Below are the density, heat capacity at 300 K, mean nearest-neighbour distance and maximum zone-centre phonon frequency without LO shift of 12 crystals that contain silicon, all calculated with PET-OMAD-S in UPET.

```
crystal                density (g/cm³)  isobaric heat capacity at 300 K (J/(K·mol of atoms))  mean nearest-neighbour distance (Å)  max. phonon at Γ, no LO shift (cm⁻¹)
ZrPtSi (Pnma)                   10.844                                                  23.0                               2.5633                                   372
Cu2HgSiTe4 (I-42m)               6.535                                                  23.9                               2.5852                                   344
CaSi2 (CdI2 type)                2.577                                                  22.5                               2.5823                                   441
Si3C5 (P-43m)                    3.283                                                  12.6                               1.7326                                   911
TaSi2 (I4/mmm)                   9.108                                                  22.6                               2.6704                                   334
Y2Si2O7 (C2/m)                   4.032                                                  17.4                               1.7457                                  1053
BaSi2 (P4_332)                   4.321                                                  23.2                               2.7392                                   360
SrAg2Si2 (I4/mmm)                6.114                                                  24.0                               2.6290                                   410
SiGe5 (I-4m2)                    4.870                                                  22.8                               2.4281                                   382
HfNiSi (half-Heusler)            9.366                                                  22.7                               2.4811                                   305
Si3Ge (P3m1)                     3.163                                                  20.9                               2.3660                                   484
CaNi2Si2 (I4/mmm)                4.765                                                  22.7                               2.4361                                   357
```

SrAg2Si2 has the highest heat capacity at 300 K in the table, at 24.0 J/(K·mol of atoms), and Si3C5 the lowest, at 12.6 J/(K·mol of atoms). Crystals with a larger mean nearest-neighbour distance mostly have a higher heat capacity at 300 K as well, though not in every case. Against this, CaSi2 has a larger mean nearest-neighbour distance than SiGe5 (2.5823 Å against 2.4281 Å), while its heat capacity at 300 K is lower: 22.5 J/(K·mol of atoms) against 22.8 J/(K·mol of atoms).